**Data for crystals of space group P4_2/mnm: effective hole mass, density, formation energy and lattice parameter a**

Listed here are the effective hole mass, density, formation energy and lattice parameter a of 9 crystals of space group P4_2/mnm, each value calculated with PBEsol in VASP.

```
crystal  hole mass (mₑ)  density (g/cm³)  formation energy (eV/atom)  a (Å)
ZrO2               1.94             5.36                       -3.49  4.854
MgTa2O6            1.97             7.80                       -2.96  4.728
SiO2               1.22             4.23                       -2.82  4.194
MgNb2O6            1.99             4.98                       -2.82  4.723
Ta2ZnO6            1.88             8.41                       -2.61  4.747
MgSb2O6            1.45             5.93                       -1.88  4.678
MgAs2O6            1.52             5.22                       -1.63  4.455
Ga3Fe              1.20             7.15                       -0.28  6.176
Ga3Os              0.34             9.39                       -0.26  6.474
```

In this table the largest effective hole mass belongs to MgNb2O6, with 1.99 mₑ, and the smallest effective hole mass to Ga3Os, with 0.34 mₑ. As a rule, the effective hole mass falls as the formation energy rises in this table, though not in every case. I note MgNb2O6 and ZrO2 as one departure from the rule. The formation energy of MgNb2O6 (-2.82 eV/atom) is higher than that of ZrO2 (-3.49 eV/atom), and still its effective hole mass, 1.99 mₑ, is larger than 1.94 mₑ. Compared with SiO2, MgAs2O6 is also out of line. Its formation energy is higher (-1.63 eV/atom against -2.82 eV/atom), whereas its effective hole mass is larger (1.52 mₑ against 1.22 mₑ).